For each of 13 crystals of space group Pa-3, the file records the transverse speed of sound, Poisson's ratio, lattice parameter a and elastic constant C11 as calculated with PBE using VASP.

```
crystal  transverse speed of sound (km/s)  Poisson's ratio  a (Å)  C11 (GPa)
FeS2                                  5.2           0.1644   5.40     398.12
RuS2                                  4.5           0.2145   5.65     403.37
OsS2                                  3.9           0.2147   5.67     455.49
PtP2                                  3.6           0.2269   5.75     396.25
RuSe2                                 3.4           0.2264   6.00     308.99
ZnS2                                  2.9           0.2938   6.00      98.65
PtAs2                                 2.8           0.2457   6.06     290.70
NiAs2                                 2.8           0.2910   5.80     238.57
GaAs                                  2.7           0.2201   7.05     109.40
CdS2                                  2.2           0.3322   6.40      81.31
MgTe2                                 2.1           0.2584   7.10      65.12
CaTe2                                 1.5           0.3455   7.60      47.20
SrTe2                                 1.2           0.3801   7.95      36.50
```

- Across the set, Poisson's ratio ranges from 0.1644 for FeS2 to 0.3801 for SrTe2.
- In most cases, the entries with a higher Poisson's ratio are those with a lower elastic constant C11.
- The trend does not hold for OsS2 and FeS2. Although OsS2 has the higher Poisson's ratio of the two (0.2147 versus 0.1644), its elastic constant C11 of 455.49 GPa is higher than that of FeS2 (398.12 GPa).
- Taking only the 3 crystals that contain tellurium, the mean Poisson's ratio comes to 0.3280. The other crystals give a mean of 0.2430.
- The entries MgTe2 0.2584, CaTe2 0.3455, SrTe2 0.3801 differ in a single element, taken from successive rows of one group. Going down the group, the Poisson's ratio increases each time.